Crystals that contain carbon: minimum direct gaps

We ran PBE calculations in VASP on 12 crystals that contain carbon, and the table shows the resulting minimum direct gaps. Structure relaxation was done separately with PBEsol before the calculations shown here. The mean atomic mass in the table was not calculated but simply worked out from each formula.

| crystal | structure | minimum direct gap (eV) | mean atomic mass (u) |
|---|---|---|---|
| Sn3CO8 | R3m | 0.5 | 41.3 |
| ZrSiC2 | Cm | 0.5 | 35.8 |
| Si5SnC6 | Cm | 1.2 | 27.6 |
| Sc2CS | P3m1 | 1.3 | 33.5 |
| TiSiC2 | R3m | 1.4 | 25.0 |
| SnCO4 | P2 | 1.8 | 32.5 |
| Si3SnC4 | P3m1 | 2.6 | 31.4 |
| SnCO4 | Cc | 2.6 | 32.5 |
| Ge2CO6 | C2 | 3.8 | 28.1 |
| GeCO4 | P2 | 3.9 | 24.8 |
| CO2 | P6_422 | 6.4 | 14.7 |
| SiCO4 | P2 | 6.6 | 17.3 |

Crystals with a larger minimum direct gap mostly have a lower mean atomic mass, although the trend is not strict. The tendency does not hold for SnCO4 (Cc) and Si5SnC6. Although the minimum direct gap of SnCO4 (Cc) is larger (2.6 eV against 1.2 eV), its mean atomic mass is higher than that of Si5SnC6 (32.5 u against 27.6 u). Likewise, Si3SnC4 has a larger minimum direct gap than TiSiC2, with 2.6 eV against 1.4 eV, and still its mean atomic mass of 31.4 u is higher than the 25.0 u found for TiSiC2.